**Computed volume per atom and formation energy of crystals of space group P6_3/mmc that contain platinum**

Quantum ESPRESSO calculations with PBEsol give the volume per atom and formation energy of the 9 crystals of space group P6_3/mmc that contain platinum listed here. The mean atomic mass is not a calculated result but follows from the formula.

```json
[
  {"crystal": "Mg2PtPb", "mean atomic mass (u)": 113, "volume per atom (Å³)": 20.311, "formation energy (eV/atom)": -0.3819},
  {"crystal": "Mg2HgPt", "mean atomic mass (u)": 111, "volume per atom (Å³)": 19.297, "formation energy (eV/atom)": -0.4156},
  {"crystal": "Hf3Pt", "mean atomic mass (u)": 183, "volume per atom (Å³)": 19.143, "formation energy (eV/atom)": -0.3910},
  {"crystal": "In2Pt3", "mean atomic mass (u)": 163, "volume per atom (Å³)": 18.441, "formation energy (eV/atom)": -0.4900},
  {"crystal": "Au2Pt", "mean atomic mass (u)": 196, "volume per atom (Å³)": 16.579, "formation energy (eV/atom)": 0.1492},
  {"crystal": "Pt2Si", "mean atomic mass (u)": 139, "volume per atom (Å³)": 14.559, "formation energy (eV/atom)": -0.4816},
  {"crystal": "PtRu2", "mean atomic mass (u)": 132, "volume per atom (Å³)": 13.906, "formation energy (eV/atom)": 0.0201},
  {"crystal": "NiPtSi", "mean atomic mass (u)": 94, "volume per atom (Å³)": 12.382, "formation energy (eV/atom)": -0.5214},
  {"crystal": "Pt5B4", "mean atomic mass (u)": 113, "volume per atom (Å³)": 11.500, "formation energy (eV/atom)": -0.0680}
]
```

Sorting by mean atomic mass reveals no consistent pattern in the volume per atom.